The table lists the change in volume per atom, maximum gap near the Fermi level and distance to the site's neighbours of 10 point defects in crystals that contain calcium, calculated with r2SCAN in the unnamed code.

| crystal | crystal structure | defect | change in volume (%) | max. gap near the Fermi level (eV) | mean distance to neighbours (Å) |
|---|---|---|---|---|---|
| Ca2SiO4 | I4/mmm | S-doped, cell of 35 atoms | 6.101 | 4.28 | 2.1639 |
| CaF2 | fluorite | 12.5% Ba | 5.740 | 7.66 | 2.5633 |
| Ca2Mg4AsN3 | Cm | La-doped, cell of 30 atoms | 5.080 | 0.29 | 2.8225 |
| Ca2Ga2O5 | Ima2 | S-doped, cell of 36 atoms | 4.578 | 2.48 | 2.2511 |
| CaGe2O5 | P-1 | In-doped, cell of 32 atoms | 4.528 | 3.28 | 2.1218 |
| CaFe2Si4O12 | C2 | F-doped, cell of 38 atoms | 1.057 | 1.68 | 1.6339 |
| CaSO4 | Cmcm | In-doped, cell of 48 atoms | 0.951 | 3.54 | 2.5147 |
| Ca2SnO4 | Pbam | H-doped, cell of 56 atoms | 0.602 | 3.53 | 2.0115 |
| CaO | rock salt | H-doped, cell of 54 atoms | 0.211 | 4.25 | 2.4969 |
| Ca2NbBiO6 | Amm2 | Pb-doped, cell of 40 atoms | -0.646 | 3.45 | 2.5844 |

With 2.8225 Å, the distance to the site's neighbours of La-doped Ca2Mg4AsN3 is the largest in the set. With 1.6339 Å, that of F-doped CaFe2Si4O12 is the smallest. Sorting the crystals by maximum gap near the Fermi level does not produce any clear ordering in distance to the site's neighbours. In-doped CaSO4 and H-doped Ca2SnO4 have nearly the same maximum gap near the Fermi level (3.54 eV and 3.53 eV) but clearly different values of distance to the site's neighbours (2.5147 Å and 2.0115 Å).